**Table of band gaps for crystals of space group Cm that contain oxygen**

The values in this table are band gaps for 9 crystals of space group Cm that contain oxygen, calculated in VASP 6.6.1 at the r2SCAN+rVV10 level. Before these calculations, the structures had been relaxed with a different method, r2SCAN. The average atomic mass is just a consequence of the composition, so it is not an output of the calculations.

| crystal | band gap (eV) | mean atomic mass (u) |
|---|---|---|
| CdCu2SiSeO3 | 0.000 | 49 |
| TiVO4 | 0.547 | 27 |
| HfTi2VO8 | 0.874 | 38 |
| Ti2SnPb3O9 | 2.700 | 65 |
| Zr2HfTiO8 | 3.324 | 45 |
| ZrHfSi2O8 | 4.961 | 38 |
| ZrHfNb2O8 | 0.000 | 49 |
| AlGaIn2O6 | 2.411 | 42 |
| NbVO5 | 2.094 | 32 |

In this table there is no clear relation between the mean atomic mass and the band gap.